This table gives the minimum direct gaps for 8 crystals of the CsCl type. The values come from calculations with HSE06@PBE, done in GPAW 26.7.0. The crystal structures had been relaxed with PBEsol before these calculations. The mean atomic mass follows directly from the formula. No calculation is needed for it.

```
crystal	mean atomic mass (u)	minimum direct gap (eV)
LiCl	21	6.3
NaBr	51	4.8
RbCl	60	6.5
CsCl	84	6.6
TlF	112	2.8
TlCl	120	2.6
TlBr	142	2.3
TlI	166	2.4
```

The minimum direct gap of CsCl is 6.6 eV, the largest in the table. The minimum direct gap of TlBr is 2.3 eV, the smallest. The minimum direct gap and the mean atomic mass tend to move in opposite directions. Where the minimum direct gap is larger, the mean atomic mass is mostly lower. The tendency fails for CsCl and LiCl. Of the two, CsCl has the larger minimum direct gap, with 6.6 eV against 6.3 eV. But the mean atomic mass of CsCl is higher: 84 u against 21 u.